Crystals with the zinc-blende structure: calculated effective electron mass and effective hole mass

The following table summarises calculated effective electron mass and effective hole mass for 20 crystals with the zinc-blende structure, obtained with WC in FLEUR. The crystal structures were not relaxed with the method used for the properties but, in a preceding step, with PBEsol. The mean atomic mass given in the table is not a calculated result but follows directly from the chemical formula.

<table>
<tr><th>crystal</th><th>electron mass (mₑ)</th><th>mean atomic mass (u)</th><th>hole mass (mₑ)</th></tr>
<tr><td>BN</td><td>0.382</td><td>12.41</td><td>0.53</td></tr>
<tr><td>SiC</td><td>0.290</td><td>20.05</td><td>0.50</td></tr>
<tr><td>MgSe</td><td>0.185</td><td>51.64</td><td>0.49</td></tr>
<tr><td>BeS</td><td>0.358</td><td>20.54</td><td>0.45</td></tr>
<tr><td>MgTe</td><td>0.165</td><td>75.95</td><td>0.40</td></tr>
<tr><td>ZnS</td><td>0.167</td><td>48.72</td><td>0.35</td></tr>
<tr><td>BeSe</td><td>0.340</td><td>43.99</td><td>0.35</td></tr>
<tr><td>GaN</td><td>0.155</td><td>41.87</td><td>0.35</td></tr>
<tr><td>ZnO</td><td>0.116</td><td>40.69</td><td>0.34</td></tr>
<tr><td>CdS</td><td>0.110</td><td>72.23</td><td>0.27</td></tr>
<tr><td>BAs</td><td>0.298</td><td>42.87</td><td>0.23</td></tr>
<tr><td>AlAs</td><td>0.309</td><td>50.95</td><td>0.23</td></tr>
<tr><td>ZnSe</td><td>0.089</td><td>72.18</td><td>0.21</td></tr>
<tr><td>GaP</td><td>0.311</td><td>50.35</td><td>0.20</td></tr>
<tr><td>ZnTe</td><td>0.081</td><td>96.49</td><td>0.18</td></tr>
<tr><td>SiGe</td><td>0.262</td><td>50.36</td><td>0.15</td></tr>
<tr><td>CdTe</td><td>0.052</td><td>120.00</td><td>0.13</td></tr>
<tr><td>CdSe</td><td>0.045</td><td>95.69</td><td>0.12</td></tr>
<tr><td>InP</td><td>0.042</td><td>72.90</td><td>0.11</td></tr>
<tr><td>GaAs</td><td>0.021</td><td>72.32</td><td>0.06</td></tr>
</table>

Among all entries, the largest effective electron mass is found for BN and the smallest effective electron mass for GaAs, with values of 0.382 mₑ and 0.021 mₑ respectively. Sorting the crystals by effective electron mass reveals a general tendency for the mean atomic mass to be lower where the effective electron mass is larger. A counterexample is provided by AlAs, whose effective electron mass of 0.309 mₑ is larger than the 0.116 mₑ of ZnO, while its mean atomic mass of 50.95 u is higher than that of ZnO, which is 40.69 u. The effective electron mass is not monotonic along GaN 0.155 mₑ, GaP 0.311 mₑ, GaAs 0.021 mₑ, even though one element is simply replaced by the next heavier member of its group. Taking the 3 crystals that contain cadmium as one group, their mean effective electron mass comes to 0.069 mₑ, against 0.210 mₑ for all other crystals in the table.